# Table of minimum direct gap, effective electron mass and mean nearest-neighbour distance for a set of crystals of space group P4/mmm

For this screening we calculated the minimum direct gap, effective electron mass and mean nearest-neighbour distance of 11 crystals of space group P4/mmm using r2SCAN as implemented in GPAW 26.7.0, and the results are collected in the table.

<table>
<tr><th>crystal</th><th>minimum direct gap (eV)</th><th>electron mass (mₑ)</th><th>mean nearest-neighbour distance (Å)</th></tr>
<tr><td>SrMgTe2</td><td>1.044</td><td>0.220</td><td>3.200</td></tr>
<tr><td>CsGeIBr2</td><td>0.541</td><td>0.086</td><td>3.050</td></tr>
<tr><td>Pb4TeSe2S</td><td>0.338</td><td>0.148</td><td>3.028</td></tr>
<tr><td>Ag2PdBr4</td><td>0.978</td><td>0.622</td><td>2.634</td></tr>
<tr><td>Li2PdBr4</td><td>0.986</td><td>0.607</td><td>2.630</td></tr>
<tr><td>BaCaF4</td><td>6.975</td><td>0.660</td><td>2.470</td></tr>
<tr><td>BaHfSO2</td><td>2.866</td><td>0.411</td><td>2.377</td></tr>
<tr><td>ScAlN2</td><td>1.161</td><td>0.287</td><td>2.155</td></tr>
<tr><td>HfTiO4</td><td>1.800</td><td>2.006</td><td>2.124</td></tr>
<tr><td>SrTiAl2O6</td><td>1.022</td><td>1.005</td><td>1.964</td></tr>
<tr><td>KN3</td><td>4.092</td><td>0.703</td><td>1.616</td></tr>
</table>

Sorting the table by effective electron mass shows that the mean nearest-neighbour distance mostly goes the other way, so a larger effective electron mass tends to go with a smaller mean nearest-neighbour distance. Compare Ag2PdBr4 with ScAlN2: the effective electron mass is larger for Ag2PdBr4 (0.622 mₑ against 0.287 mₑ), while the mean nearest-neighbour distance is larger (2.634 Å against 2.155 Å). HfTiO4 does not follow the tendency either. Its effective electron mass of 2.006 mₑ is larger than the 0.703 mₑ of KN3, while its mean nearest-neighbour distance of 2.124 Å is larger than that of KN3, which is 1.616 Å.